Using CP2K at the PBE level, we calculated the band gap and formation energy of 10 crystals of space group R3c that contain oxygen. The results are tabulated below. The mean atomic mass column is taken from the formula rather than from the calculations.

```
crystal  band gap (eV)  mean atomic mass (u)  formation energy (eV/atom)
TiInO3            0.00                    42                       −2.13
TiAlO3            0.00                    25                       −2.81
TiRuO3            0.40                    39                       −1.97
NbCuO3            0.85                    41                       −1.87
HfCdO3            2.33                    68                       −2.57
NaNbO3            2.85                    33                       −2.48
MgTiO3            3.43                    24                       −2.91
ZrZnO3            3.57                    41                       −2.54
LaScO3            4.24                    46                       −3.48
YScO3             4.52                    36                       −3.54
```

At −1.87 eV/atom, the formation energy of NbCuO3 is the highest in the set. At the other end, YScO3 has a formation energy of −3.54 eV/atom. On the whole, the band gap tends to fall as the formation energy rises.

NaNbO3 and TiAlO3 go against this tendency. NaNbO3 has the higher formation energy (−2.48 eV/atom against −2.81 eV/atom), yet its band gap is larger (2.85 eV against 0.00 eV). The comparison of NbCuO3 with TiInO3 also runs counter to the trend. With −1.87 eV/atom, NbCuO3 has the higher formation energy (the value for TiInO3 is −2.13 eV/atom), but its band gap of 0.85 eV is larger than the 0.00 eV obtained for TiInO3.